Results for crystals that contain carbon: Young's modulus and elastic constant C44

Runs in SevenNet with SevenNet-0 gave the Young's modulus and elastic constant C44 of the 20 crystals that contain carbon listed in the table.

<table>
<tr><th>crystal</th><th>Young's modulus (GPa)</th><th>C44 (GPa)</th></tr>
<tr><td>TiTaNbC3 (P-3m1)</td><td>341.0</td><td>165.22</td></tr>
<tr><td>ZrHfAl4C5 (R3m)</td><td>256.6</td><td>94.47</td></tr>
<tr><td>FePbCO2 (P4/mmm)</td><td>93.5</td><td>42.30</td></tr>
<tr><td>GaMo4P2C (P-3m1)</td><td>144.8</td><td>61.73</td></tr>
<tr><td>TiTaCr2C2 (P4mm)</td><td>219.4</td><td>69.79</td></tr>
<tr><td>TiNb2C3 (P-3m1)</td><td>341.0</td><td>164.69</td></tr>
<tr><td>Si6GeC7 (R3m)</td><td>296.2</td><td>102.56</td></tr>
<tr><td>ScGaCuC2 (P-4m2)</td><td>107.2</td><td>36.41</td></tr>
<tr><td>TiCr2MoC2 (P4mm)</td><td>182.0</td><td>36.68</td></tr>
<tr><td>MgCoNi2C (P4/mmm)</td><td>90.5</td><td>22.08</td></tr>
<tr><td>Zr4AlInC2 (P-6m2)</td><td>116.2</td><td>44.48</td></tr>
<tr><td>Zr2TlC (P6_3/mmc)</td><td>104.2</td><td>34.84</td></tr>
<tr><td>HfTaC2 (P-3m1)</td><td>330.8</td><td>103.23</td></tr>
<tr><td>Zr4AlGeC2 (P-6m2)</td><td>120.1</td><td>51.04</td></tr>
<tr><td>Na2GaBC2 (P-6m2)</td><td>71.2</td><td>30.55</td></tr>
<tr><td>ScNbInC (P6_3mc)</td><td>106.6</td><td>34.17</td></tr>
<tr><td>ScHf2C3 (P-3m1)</td><td>341.1</td><td>150.97</td></tr>
<tr><td>ZrHfSeC (R3m)</td><td>185.0</td><td>63.32</td></tr>
<tr><td>NbAlMoC (P-6m2)</td><td>136.8</td><td>48.12</td></tr>
<tr><td>TaC (P-62m)</td><td>227.5</td><td>95.11</td></tr>
</table>

The highest elastic constant C44 in the table was found for TiTaNbC3, at 165.22 GPa. The lowest elastic constant C44 was that of MgCoNi2C, at 22.08 GPa. In most cases, a crystal with a higher elastic constant C44 also showed a higher Young's modulus. One case ran the other way: Zr4AlGeC2, with the higher elastic constant C44 (51.04 GPa against 36.68 GPa for TiCr2MoC2), had a Young's modulus of 120.1 GPa, lower than the 182.0 GPa of TiCr2MoC2. FePbCO2 and ScGaCuC2 also went against the trend. FePbCO2 had the higher elastic constant C44 of the two (42.30 GPa against 36.41 GPa), but its Young's modulus was lower, at 93.5 GPa against 107.2 GPa for ScGaCuC2. Averaged over the 4 crystals that contain titanium, the elastic constant C44 was 109.09 GPa, against 63.46 GPa for the rest.